For 8 crystals of two elements, the Fermi velocity and density given here come from LDA calculations run in SIESTA.

| crystal | structure | mean Fermi velocity (×10⁵ m/s) | density (g/cm³) |
|---|---|---|---|
| NiAu | R-3m | 2.84 | 15.452 |
| TiPt | R-3m | 3.65 | 13.482 |
| RhRu3 | P-6m2 | 5.63 | 12.783 |
| NiRu | R-3m | 3.80 | 11.271 |
| NbCu | R-3m | 5.49 | 8.993 |
| AlMo | WC type | 5.96 | 6.830 |
| AlSn2 | I4/mmm | 11.58 | 6.365 |
| AlCu | Fd-3m | 8.30 | 5.813 |

Crystals with a higher Fermi velocity mostly have a lower density, though not without exception. RhRu3 and NiRu go against this tendency: RhRu3 has the higher Fermi velocity (5.63 ×10⁵ m/s against 3.80 ×10⁵ m/s), yet its density is higher (12.783 g/cm³ against 11.271 g/cm³).